### Computed band gaps of selected crystals of three elements

We calculated the band gaps of 15 crystals of three elements with LAK, using VASP. The results are collected in the table. All structures come from a preceding relaxation carried out with PBEsol. The mean atomic mass is given by the formula of each crystal and was not computed.

```
crystal            band gap (eV)  mean atomic mass (u)
TiSi2O6 (C222)              4.85                    22
CsK3Br4 (Pm-3m)             4.59                    71
ZrSi5N8 (I-4)               4.18                    25
LiAgCl2 (R-3m)              3.58                    46
Ca5S4O (I4/mmm)             2.85                    34
Cs3As2Cl9 (P-3m1)           2.74                    62
In2AsP (Pm)                 1.04                    84
VGaO4 (Cmmm)                0.82                    31
V3AsP2 (Cmcm)               0.00                    48
Co3NiSi8 (R-3m)             0.00                    38
CoNiP2 (Pmma)               0.00                    45
VPbN2 (R-3m)                0.00                    72
NaCdO2 (R-3m)               0.00                    42
AlCo2Mo (Heusler)           0.00                    60
CrMoN2 (Pmm2)               0.00                    44
```

Sorting the crystals by band gap does not bring the mean atomic mass into any recognisable order. The 3 crystals that contain cobalt have a mean band gap of 0.00 eV. For the others, the mean is 2.05 eV.